**The volume per atom, density, net spin moment per atom and formation energy of crystals of three elements as calculated**

This table holds calculated volume per atom, density, net spin moment per atom and formation energy for 8 crystals of three elements. I ran the calculations in VASP 6.6.1 at the PBEsol level.

```
crystal   structure  volume per atom (Å³)  density (g/cm³)  net moment per atom (μB)  formation energy (eV/atom)
CeYO3          P3m1                 14.10             6.53                      0.20                       -3.47
Fe2NCl         P3m1                 12.77             5.24                      1.08                       -0.18
PrMg2Al2     P4/nmm                 22.94             3.53                      0.48                       -0.08
Li2CrSe2      P-4m2                 20.42             3.64                      0.80                       -0.72
MnZnTe2      P4/mmm                 22.59             6.90                      0.00                       -0.07
FeSbO4        I-4m2                 12.38             5.40                      0.00                       -1.39
Mn3NiO       P4/mmm                 10.72             7.42                      1.46                       -0.15
Fe2SeO         R-3m                 12.32             6.97                      1.55                       -0.35
```

No crystal here has a density above that of Mn3NiO (7.42 g/cm³) or below that of PrMg2Al2 (3.53 g/cm³). Where the volume per atom is larger, the density tends to be lower. The tendency does not hold for MnZnTe2 and Fe2NCl. The volume per atom of MnZnTe2 is larger (22.59 Å³ against 12.77 Å³), but its density (6.90 g/cm³) is higher than that of Fe2NCl (5.24 g/cm³). Because the atoms of MnZnTe2 weigh 94 u on average and those of Fe2NCl weigh 40 u, MnZnTe2 ends up denser, even with more volume per atom. The density of FeSbO4 is 5.40 g/cm³ and that of Fe2SeO is 6.97 g/cm³, although the volume per atom of the two hardly differs (12.38 Å³ and 12.32 Å³). For the crystals that contain oxygen, 4 in all, the density averages 6.58 g/cm³, while the others average 4.83 g/cm³.